## Calculated values of density and phonon-limited resistivity at 300 K across crystals of two elements

Using PBEsol as implemented in the unnamed plane-wave code, we computed the density and phonon-limited resistivity at 300 K of 8 crystals of two elements. The table below summarizes these values.

| crystal | density (g/cm³) | resistivity from phonons at 300 K (μΩ cm) |
|---|---|---|
| WP (WC type) | 12.51 | 9.7 |
| Ag3Sn (Cu3Au type) | 10.08 | 7.2 |
| Nb3Ru (Fm-3m) | 9.70 | 8.8 |
| Zr3Au (Pm-3n) | 9.66 | 48.5 |
| Nb3In (P4/mmm) | 8.90 | 25.5 |
| LaTe (NiAs type) | 6.64 | 42.2 |
| Sc3In (Cu3Au type) | 4.67 | 73.8 |
| LiZr (CsCl type) | 4.45 | 34.4 |

The phonon-limited resistivity at 300 K ranges from 7.2 μΩ cm for Ag3Sn up to 73.8 μΩ cm for Sc3In. In general, the phonon-limited resistivity at 300 K is lower where the density is higher, although the trend is not strict.

The trend does not hold for Zr3Au and LiZr. Although the density of Zr3Au, 9.66 g/cm³, is higher than that of LiZr, 4.45 g/cm³, its phonon-limited resistivity at 300 K is higher, at 48.5 μΩ cm against 34.4 μΩ cm. With an almost equal density, 9.70 g/cm³ for Nb3Ru and 9.66 g/cm³ for Zr3Au, the two crystals still differ clearly in their phonon-limited resistivity at 300 K: 8.8 μΩ cm against 48.5 μΩ cm.